Point defects in crystals that contain nickel and their defect formation energy, outward shift of the neighbours and maximum shift of a host atom

The table lists the defect formation energy, outward shift of the neighbours and maximum shift of a host atom of 12 point defects in crystals that contain nickel, calculated with PET-OMat-S in UPET 0.3.1.

```
crystal      crystal structure                                                                  defect  defect formation energy (eV)  mean outward shift of neighbours (Å)  max. shift of a host atom (Å)
LaNiSi                  I4_1md                                            Ni vacancy, cell of 29 atoms                         1.394                                 0.127                          0.140
TaCo3Ni3Mo                Amm2                       Ta-on-Co antisite (site 1 of 2), cell of 32 atoms                         1.231                                 0.065                          0.194
NiSi2                   I4/mmm  Ni vacancy, −0.75% biaxial strain in the (001) plane, cell of 23 atoms                         2.326                                −0.064                          0.295
Ni2Si                     Pnma                                            Si vacancy, cell of 23 atoms                         0.715                                −0.012                          0.131
Ti2AlNi2P                  R3m                              Ti vacancy (4-fold site), cell of 23 atoms                         2.977                                −0.056                          0.104
Mg3HfNi8                   R3m      Ni-on-Mg antisite (next to 3 Hf, 1 Mg and 12 Ni), cell of 36 atoms                         0.583                                −0.041                          0.172
NiSi                     P2_13                                            Ni vacancy, cell of 31 atoms                         1.110                                −0.081                          0.167
NiRuGe4                   R-3m                                     Ge-on-Ni antisite, cell of 24 atoms                         1.469                                 0.166                          0.179
Co3NiSi8                  R-3m                              Co vacancy (site 1 of 2), cell of 35 atoms                         2.377                                −0.080                          0.161
Al6Ni2IrRu3               P4mm                       Al-on-Ni antisite (site 2 of 2), cell of 24 atoms                         1.188                                 0.099                          0.140
NiPdSi2                 P2_1/m                       Ni-on-Si antisite (6-fold site), cell of 32 atoms                         1.255                                 0.124                          0.227
NiPdGe                  P4/nmm                                     Ni-on-Pd antisite, cell of 24 atoms                         0.750                                −0.023                          0.084
```

The Ni vacancy in NiSi2 shows the largest maximum shift of a host atom, 0.295 Å. At the other end, the Ni-on-Pd antisite in NiPdGe has the smallest maximum shift of a host atom, 0.084 Å. The data give no clear sign that the defect formation energy depends on the maximum shift of a host atom. Each defect is neutral. The reported energies correspond to exchange of atoms with the pure elements.